How crystals that contain bismuth compare in band gaps

For 9 crystals that contain bismuth, we calculate the band gaps with r2SCAN0, running the calculations in VASP 6.6.1, and collect the results in the table below. Before these calculations, PBE+D3(BJ) relaxes the crystal structures. One column, the mean atomic mass, stands apart: the formula determines it, not the calculations.

```
crystal          mean atomic mass (u)  band gap (eV)
BiSbS3 (R3m)                    85.38          1.544
BiSbTe2Se (R3m)                132.98          0.976
BiSbTe2Se (Cm)                 132.98          1.175
BiSb3Te6 (Pm)                  133.99          1.185
BiSbTe3 (R3m)                  142.71          0.903
BiSbTe3 (P2/m)                 142.71          1.271
Bi2Te2Se (R3m)                 150.43          1.485
Bi3SbTe6 (Pm)                  151.43          1.407
Bi2Te3 (C2/m)                  160.15          1.524
```

Knowing the mean atomic mass of a crystal here tells us little about its band gap. The largest band gap belongs to BiSbS3 (1.544 eV) and the smallest to BiSbTe3 (R3m) (0.903 eV).